The table lists the densities of states near the Fermi level of 6 crystals of space group P-3m1 that contain germanium, calculated with RPBE in Quantum ESPRESSO 7.5. All calculations start from structures relaxed with PBEsol. The column with the mean atomic mass follows from the formula alone.

```
crystal   mean atomic mass (u)  DOS within 0.2 eV of the Fermi level (states/eV per atom)
CaAl2Ge2                 47.86                                                      0.114
LaAl2Ge2                 67.63                                                      0.363
SrAl2Ge2                 57.37                                                      0.112
LaCd2Ge2                101.80                                                      0.468
LaGe2Sn2                104.32                                                      0.567
LaMg2Ge2                 66.56                                                      0.541
```

As a tendency, the density of states near the Fermi level is higher for the crystals with a higher mean atomic mass. LaAl2Ge2 and LaMg2Ge2 run against this tendency. The mean atomic mass is 67.63 u for LaAl2Ge2 and 66.56 u for LaMg2Ge2, but the density of states near the Fermi level of LaAl2Ge2, 0.363 states/eV per atom, is lower than that of LaMg2Ge2, 0.541 states/eV per atom. In this set, SrAl2Ge2 has the lowest density of states near the Fermi level, 0.112 states/eV per atom, and LaGe2Sn2 the highest, 0.567 states/eV per atom.